I calculated band gap and density for 13 crystals that contain strontium with SG4, using VASP 6.6.1. The results are collected in the table below.

| crystal | band gap (eV) | density (g/cm³) |
|---|---|---|
| SrPd2Ge2 (I4/mmm) | 0.00 | 7.6 |
| SrAg2Ge2 (I4/mmm) | 0.00 | 7.2 |
| SrBi2O6 (P-31m) | 1.32 | 6.9 |
| SrNi2Ge2 (I4/mmm) | 0.00 | 6.7 |
| SrCu2Ge2 (I4/mmm) | 0.00 | 6.6 |
| SrSnO3 (cubic perovskite) | 1.32 | 6.3 |
| SrGeO3 (cubic perovskite) | 0.21 | 6.3 |
| SrZn2N2 (P-3m1) | 0.53 | 6.2 |
| SrBiAsO6 (P312) | 1.70 | 6.0 |
| SrZn2As2 (P-3m1) | 0.35 | 5.6 |
| SrSiO3 (cubic perovskite) | 2.86 | 5.6 |
| BaSrTe2 (R-3m) | 1.42 | 5.1 |
| SrAs2O6 (P-31m) | 3.55 | 4.9 |

In most cases a higher density goes along with a smaller band gap. SrBi2O6 and SrGeO3 are an exception. SrBi2O6 has the higher density (6.9 g/cm³ against 6.3 g/cm³). Yet its band gap is larger, at 1.32 eV against 0.21 eV. I find the highest density for SrPd2Ge2 (7.6 g/cm³) and the lowest for SrAs2O6 (4.9 g/cm³).